# A table of distance to the site's neighbours and density of states near the Fermi level for point defects in crystals that contain gold

I calculated the distance to the site's neighbours and density of states near the Fermi level of 7 point defects in crystals that contain gold with HISS. The program used was the unnamed code. The results are collected in the table.

```json
[
  {"crystal": "Zn5Au", "crystal structure": "P-62m", "defect": "20% Al", "mean distance to neighbours (Å)": 2.78, "DOS within 0.4 eV of the Fermi level (states/eV per atom)": 0.120},
  {"crystal": "AuSn", "crystal structure": "NiAs type", "defect": "25% Y", "mean distance to neighbours (Å)": 2.92, "DOS within 0.4 eV of the Fermi level (states/eV per atom)": 0.334},
  {"crystal": "Ti3Au", "crystal structure": "Pm-3n", "defect": "Ta-doped, cell of 32 atoms", "mean distance to neighbours (Å)": 2.96, "DOS within 0.4 eV of the Fermi level (states/eV per atom)": 0.575},
  {"crystal": "Au5Sn", "crystal structure": "R32", "defect": "Re-doped, cell of 24 atoms", "mean distance to neighbours (Å)": 2.86, "DOS within 0.4 eV of the Fermi level (states/eV per atom)": 0.311},
  {"crystal": "Ta3Au", "crystal structure": "Pm-3n", "defect": "W-doped, cell of 32 atoms", "mean distance to neighbours (Å)": 3.00, "DOS within 0.4 eV of the Fermi level (states/eV per atom)": 0.785},
  {"crystal": "AgAu3", "crystal structure": "I4/mmm", "defect": "Li-doped, cell of 32 atoms", "mean distance to neighbours (Å)": 2.88, "DOS within 0.4 eV of the Fermi level (states/eV per atom)": 0.227},
  {"crystal": "Cu3Au", "crystal structure": "Cu3Au type", "defect": "Ni-doped, cell of 32 atoms", "mean distance to neighbours (Å)": 2.58, "DOS within 0.4 eV of the Fermi level (states/eV per atom)": 0.201}
]
```

Of all crystals in the table, W-doped Ta3Au has the largest distance to the site's neighbours, at 3.00 Å. Ni-doped Cu3Au has the smallest distance to the site's neighbours, at 2.58 Å. When the distance to the site's neighbours is larger, the density of states near the Fermi level is usually higher too. The trend does not hold for Zn5Au with 20% Al and Ni-doped Cu3Au. Zn5Au with 20% Al has a distance to the site's neighbours of 2.78 Å, while Ni-doped Cu3Au has 2.58 Å. However, Zn5Au with 20% Al has a density of states near the Fermi level of 0.120 states/eV per atom, which is lower than the 0.201 states/eV per atom of Ni-doped Cu3Au.